Calculations with WC in Quantum ESPRESSO give the minimum direct gaps of the 6 crystals of space group P-42m listed below. Before these calculations, all structures were relaxed with a different method, PBEsol. No calculation enters the mean atomic mass, which is fixed by the formula of each crystal.

```
crystal    minimum direct gap (eV)  mean atomic mass (u)
ScGaB2N4                     2.486                    24
ScAl2GaN4                    3.295                    28
Y2ScGaN4                     0.490                    44
ScGaIn2N4                    1.280                    50
Zn4TeSe2S                    0.953                    72
Cd4TeSe2S                    0.382                    96
```

The largest minimum direct gap belongs to ScAl2GaN4 (3.295 eV), the smallest minimum direct gap to Cd4TeSe2S (0.382 eV). There is a tendency for the mean atomic mass to be lower in crystals whose minimum direct gap is larger. The tendency does not hold for ScAl2GaN4 and ScGaB2N4. The minimum direct gap of ScAl2GaN4 is larger (3.295 eV against 2.486 eV), but its mean atomic mass is higher (28 u against 24 u).